The table lists the mean nearest-neighbour distance, surface energy and density of states near the Fermi level of 11 films that contain molybdenum, all calculated with LDA in Quantum ESPRESSO.

| crystal | crystal structure | film | mean nearest-neighbour distance (Å) | surface energy (J/m²) | DOS within 0.2 eV of the Fermi level (states/eV per atom) |
|---|---|---|---|---|---|
| Ni3Mo(100) | Pmmn | 6.2 Å | 2.4364 | 2.778 | 0.97 |
| WMoN2(100) | Pnnm | 7.3 Å | 2.0869 | 2.528 | 0.42 |
| TaMoN2(10-10) | P-3m1 | 9.9 Å | 2.1169 | 2.500 | 0.39 |
| TiMo(010) | Cmme | 9.1 Å | 2.5920 | 2.498 | 1.43 |
| TiTaWMo(010) | Cmm2 | 6.8 Å | 2.6677 | 2.891 | 1.22 |
| TiMoN2(10-10) | P-3m1 | 9.7 Å | 2.0639 | 2.432 | 0.44 |
| Mo2P2O(0001) | R-3m | 18.6 Å | 2.0475 | 1.085 | 0.76 |
| WMo4(010) | Fmmm | 6.6 Å | 2.6369 | 3.360 | 0.90 |
| NbMo5(010) | Cmmm | 13.3 Å | 2.6621 | 3.266 | 0.71 |
| WMo(100) | Cmmm | 9.4 Å | 2.6252 | 4.103 | 0.99 |
| Ru3Mo(0001) | P6_3/mmc | 12.9 Å | 2.5615 | 2.927 | 0.94 |

Looking at surface energy, the range runs from 1.085 J/m² for Mo2P2O(0001) up to 4.103 J/m² for WMo(100). On the whole, the crystals with a larger mean nearest-neighbour distance are also the ones with a higher surface energy. TiTaWMo(010) breaks this: its mean nearest-neighbour distance is larger than that of WMo(100), 2.6677 Å against 2.6252 Å, yet its surface energy is lower, 2.891 J/m² against 4.103 J/m². TiMo(010) and Ni3Mo(100) break the trend too: TiMo(010) has the larger mean nearest-neighbour distance, 2.5920 Å against 2.4364 Å, yet its surface energy is lower, 2.498 J/m² against 2.778 J/m². The 4 crystals that contain tungsten have a mean surface energy of 3.220 J/m². For the others it is 2.498 J/m². With mean nearest-neighbour distance values of 2.0639 Å and 2.0475 Å, TiMoN2(10-10) and Mo2P2O(0001) are close. Their surface energies, 2.432 J/m² and 1.085 J/m², are far apart.